**Band gaps of crystals that contain lithium**

The band gaps of 10 crystals that contain lithium are shown below. They were computed with VASP 6.6.1 at the r2SCAN+rVV10 level. All structures were first relaxed with LDA. The values were then calculated on these structures. The column for mean atomic mass is taken from the formula of each crystal. It is not a calculated result.

| crystal | mean atomic mass (u) | band gap (eV) |
|---|---|---|
| LiAlPBr (R3m) | 36 | 0.00 |
| LiAlPI (R3m) | 48 | 0.00 |
| LiInO (P4/mmm) | 46 | 0.00 |
| Li2Zn4PdPt (R-3m) | 72 | 0.00 |
| Li2TaVO6 (C2/m) | 34 | 2.01 |
| Li2BiCl5 (I4/m) | 50 | 2.57 |
| Li2TaNbO6 (R-3) | 38 | 3.36 |
| Li2TaSbO6 (C2/m) | 41 | 3.93 |
| LiTaO3 (R3c) | 47 | 4.32 |
| NaLiTaNbO6 (R3) | 40 | 4.64 |

Knowing the band gap of a crystal in this table says little about its mean atomic mass. The mean band gap is 3.65 eV for the 5 crystals that contain tantalum. It is 0.51 eV for the rest.